Grüneisen parameter and transverse speed of sound of crystals that contain rhodium from calculation

We report the Grüneisen parameter and transverse speed of sound of 7 crystals that contain rhodium. Each value was calculated with PET-OMAD-S, as implemented in UPET 0.3.1.

| crystal | structure | Grüneisen parameter at 300 K | transverse speed of sound (km/s) |
|---|---|---|---|
| ScRh | CsCl type | 1.76 | 2.57 |
| Al3Co2Rh | P-3m1 | 1.75 | 3.75 |
| Pd3Rh | Cu3Au type | 2.47 | 2.41 |
| Au3Rh | Cu3Au type | 2.92 | 1.30 |
| Cu3Rh | Cu3Au type | 2.33 | 2.36 |
| PtRh3 | Cu3Au type | 2.46 | 3.26 |
| Ag3Rh | Cu3Au type | 2.56 | 1.77 |

The transverse speed of sound mostly decreases as the Grüneisen parameter increases. Compared with Cu3Rh, Pd3Rh has a larger Grüneisen parameter (2.47 against 2.33) but a higher transverse speed of sound (2.41 km/s against 2.36 km/s), contrary to the trend. The highest transverse speed of sound in the set belongs to Al3Co2Rh, at 3.75 km/s, while Au3Rh has the lowest transverse speed of sound, at 1.30 km/s.